The table below lists maximum gap near the Fermi level, distance to the site's neighbours and change in volume per atom for 14 point defects in crystals that contain zinc. All values were calculated with PBEsol in the unnamed plane-wave code.

```json
[
  {"crystal": "Zn3Ga2Se6", "crystal structure": "R3", "defect": "As-doped, cell of 33 atoms", "max. gap near the Fermi level (eV)": 0.91, "mean distance to neighbours (Å)": 2.404, "change in volume (%)": -0.446},
  {"crystal": "Ba3ZnN2O", "crystal structure": "P4/mmm", "defect": "Se-doped, cell of 28 atoms", "max. gap near the Fermi level (eV)": 0.33, "mean distance to neighbours (Å)": 2.211, "change in volume (%)": 4.554},
  {"crystal": "MgZn3O4", "crystal structure": "P3m1", "defect": "Se-doped, cell of 32 atoms", "max. gap near the Fermi level (eV)": 0.33, "mean distance to neighbours (Å)": 2.342, "change in volume (%)": 4.546},
  {"crystal": "ZnS", "crystal structure": "P6_3mc", "defect": "B-doped, cell of 36 atoms", "max. gap near the Fermi level (eV)": 1.88, "mean distance to neighbours (Å)": 1.963, "change in volume (%)": -1.821},
  {"crystal": "ZnIn2Se4", "crystal structure": "I-4", "defect": "Pb-doped, −1% biaxial strain in the (001) plane, cell of 35 atoms", "max. gap near the Fermi level (eV)": 0.61, "mean distance to neighbours (Å)": 2.794, "change in volume (%)": 0.968},
  {"crystal": "MgZnO2", "crystal structure": "R-3m", "defect": "12.5% Au, −1.5% biaxial strain in the (0001) plane", "max. gap near the Fermi level (eV)": 0.29, "mean distance to neighbours (Å)": 2.281, "change in volume (%)": 2.022},
  {"crystal": "ZnO", "crystal structure": "R3m", "defect": "6.67% In", "max. gap near the Fermi level (eV)": 0.21, "mean distance to neighbours (Å)": 2.093, "change in volume (%)": 2.788},
  {"crystal": "ZnCu2GeS4", "crystal structure": "Pmn2_1", "defect": "Cl-doped, cell of 32 atoms", "max. gap near the Fermi level (eV)": 0.36, "mean distance to neighbours (Å)": 2.492, "change in volume (%)": 1.622},
  {"crystal": "Mg5Zn3O8", "crystal structure": "R3m", "defect": "4.17% F", "max. gap near the Fermi level (eV)": 1.76, "mean distance to neighbours (Å)": 2.264, "change in volume (%)": 1.920},
  {"crystal": "MgZn7O8", "crystal structure": "Amm2", "defect": "4.17% N", "max. gap near the Fermi level (eV)": 0.62, "mean distance to neighbours (Å)": 1.947, "change in volume (%)": 0.060},
  {"crystal": "Zn5CdTeSe5", "crystal structure": "Cm", "defect": "6.67% Cu", "max. gap near the Fermi level (eV)": 0.82, "mean distance to neighbours (Å)": 2.398, "change in volume (%)": -0.805},
  {"crystal": "Mg2Zn3CdO6", "crystal structure": "P3m1", "defect": "8.33% Ga", "max. gap near the Fermi level (eV)": 1.04, "mean distance to neighbours (Å)": 2.049, "change in volume (%)": 0.650},
  {"crystal": "ZnGeN2", "crystal structure": "Pna2_1", "defect": "Ag-doped, cell of 32 atoms", "max. gap near the Fermi level (eV)": 1.29, "mean distance to neighbours (Å)": 2.200, "change in volume (%)": 1.621},
  {"crystal": "ZnSiN2", "crystal structure": "I-42d", "defect": "Li-doped, cell of 32 atoms", "max. gap near the Fermi level (eV)": 3.24, "mean distance to neighbours (Å)": 2.055, "change in volume (%)": -0.151}
]
```

Se-doped Ba3ZnN2O comes out with the largest change in volume per atom, 4.554 %. At the other end is B-doped ZnS, with −1.821 %. Maximum gap near the Fermi level and change in volume per atom mostly move in opposite directions. Where the maximum gap near the Fermi level is larger, the change in volume per atom is usually smaller. Mg5Zn3O8 with 4.17% F and MgZn7O8 with 4.17% N go against this. Mg5Zn3O8 with 4.17% F has the larger maximum gap near the Fermi level, 1.76 eV against 0.62 eV. Yet its change in volume per atom is larger, 1.920 % against 0.060 %.